The table lists the density, formation energy and volume per atom of 6 crystals that contain aluminium, which I calculated with MACE-MPA-0 in MACE 0.3.16.

<table>
<tr><th>crystal</th><th>density (g/cm³)</th><th>formation energy (eV/atom)</th><th>volume per atom (Å³)</th></tr>
<tr><td>Al4BiSb3 (Pmm2)</td><td>4.62</td><td>-0.10</td><td>30.67</td></tr>
<tr><td>ScAl2GaSe6 (R3)</td><td>4.84</td><td>-0.87</td><td>22.04</td></tr>
<tr><td>Al9AgIrRu (P4mm)</td><td>5.97</td><td>-0.26</td><td>14.92</td></tr>
<tr><td>Al3GaIn2N6 (Cm)</td><td>5.18</td><td>-0.76</td><td>12.40</td></tr>
<tr><td>Al2CoNi2 (Imm2)</td><td>6.36</td><td>-0.28</td><td>12.02</td></tr>
<tr><td>NdAlO3 (cubic perovskite)</td><td>6.77</td><td>-3.39</td><td>10.76</td></tr>
</table>

As a tendency, the crystals whose volume per atom is larger have a lower density. Al9AgIrRu and Al3GaIn2N6 go against this. Al9AgIrRu has the larger volume per atom of the two (14.92 Å³ against 12.40 Å³), but its density of 5.97 g/cm³ is higher than the 5.18 g/cm³ of Al3GaIn2N6. Since density is the mean atomic mass divided by the volume per atom, Al9AgIrRu can be denser than Al3GaIn2N6 despite its larger volume per atom. Its atoms are heavier on average, 53.67 u against 38.70 u. Of all entries, NdAlO3 shows the highest density, at 6.77 g/cm³, while the lowest density belongs to Al4BiSb3, at 4.62 g/cm³.